**Crystals of space group Amm2 that contain antimony compared by lattice parameter c, mean nearest-neighbour distance and density of states near the Fermi level**

Using PBEsol in SIESTA, we computed the lattice parameter c, mean nearest-neighbour distance and density of states near the Fermi level of 6 crystals of space group Amm2 that contain antimony. The table summarizes what came out. The calculations cover structures regardless of whether they can be made. Some of these crystals exist only on paper.

<table>
<tr><th>crystal</th><th>c (Å)</th><th>mean nearest-neighbour distance (Å)</th><th>DOS within 0.2 eV of the Fermi level (states/eV per atom)</th></tr>
<tr><td>Au2PbSbP</td><td>12.0998</td><td>2.5016</td><td>0.4</td></tr>
<tr><td>Mg6PdSb</td><td>10.9676</td><td>2.8956</td><td>0.4</td></tr>
<tr><td>Mg6CuSb</td><td>11.1097</td><td>2.8794</td><td>0.3</td></tr>
<tr><td>GaIn3Sb3N</td><td>12.2925</td><td>2.4276</td><td>0.2</td></tr>
<tr><td>AlB3Sb2P2</td><td>10.4885</td><td>2.1336</td><td>0.2</td></tr>
<tr><td>Mg6AgSb</td><td>10.9087</td><td>2.9769</td><td>0.4</td></tr>
</table>

Sorting by mean nearest-neighbour distance and by density of states near the Fermi level gives broadly similar orders, since crystals with a larger mean nearest-neighbour distance tend to have a higher density of states near the Fermi level. A counterexample: Mg6CuSb (mean nearest-neighbour distance 2.8794 Å, density of states near the Fermi level 0.3 states/eV per atom) and Au2PbSbP (mean nearest-neighbour distance 2.5016 Å, density of states near the Fermi level 0.4 states/eV per atom). The mean nearest-neighbour distance of Mg6CuSb is larger, yet its density of states near the Fermi level is lower.